Survey of density and lattice parameter a across crystals of the Cu3Au type

The density and lattice parameter a tabulated here were calculated for 11 crystals of the Cu3Au type. The calculations used PBE and were run in VASP 6.6.1. The column for mean atomic mass follows from each formula alone and is independent of the calculations.

| crystal | density (g/cm³) | a (Å) | mean atomic mass (u) |
|---|---|---|---|
| AgAu3 | 16.24 | 4.15 | 175 |
| PtTe3 | 9.74 | 4.62 | 144 |
| CaHf3 | 9.76 | 4.61 | 144 |
| LiTa3 | 13.25 | 4.10 | 137 |
| Sc3W | 6.34 | 4.37 | 80 |
| Nb3Si | 7.57 | 4.07 | 77 |
| EuS3 | 5.29 | 4.27 | 62 |
| Ti3H | 4.19 | 3.86 | 36 |
| YB3 | 4.36 | 3.59 | 30 |
| AlP3 | 3.31 | 3.92 | 30 |
| ZnH3 | 4.49 | 2.94 | 17 |

The largest lattice parameter a in the table belongs to PtTe3 (4.62 Å). The smallest lattice parameter a belongs to ZnH3 (2.94 Å). Taken as a whole, the table suggests that a larger lattice parameter a usually accompanies a higher mean atomic mass. One departure from the trend involves AgAu3 and Sc3W. The mean atomic mass is 175 u for AgAu3 and 80 u for Sc3W, whereas the lattice parameter a is 4.15 Å and 4.37 Å respectively, so the lattice parameter a of AgAu3 is smaller despite its higher mean atomic mass.